We calculated the surface energy and work function of 9 films with (001) faces with LDA, using SIESTA. The results are given in the table.

| crystal | crystal structure | film | surface energy (J/m²) | work function (eV) |
|---|---|---|---|---|
| BaSi(001) | Cmcm | 10.2 Å | 0.79 | 2.250 |
| MgCuO2(001) | I4_1/amd | 9.1 Å | 0.80 | 4.910 |
| TiN(001) | rock salt | 10.5 Å | 1.82 | 3.036 |
| VO2(001) | P4_2/mnm | 4.2 Å | 2.04 | 4.673 |
| NiSi(001) | Pnma | 5.6 Å | 2.46 | 4.381 |
| ZrAg(001) | P4/nmm | 19.6 Å | 2.78 | 3.279 |
| TiCu(001) | P4/nmm | 17.5 Å | 3.11 | 3.555 |
| W2Mo(001) | Fmmm | 20.0 Å | 3.75 | 4.752 |
| Ta2VC3(001) | Immm | 18.3 Å | 4.17 | 3.994 |

No clear relation between the surface energy and the work function is apparent in these data. With almost equal surface energies (0.79 J/m² and 0.80 J/m²), BaSi(001) and MgCuO2(001) still differ in work function: 2.250 eV against 4.910 eV. The largest work function in the table is that of MgCuO2(001), 4.910 eV. The smallest is that of BaSi(001), 2.250 eV.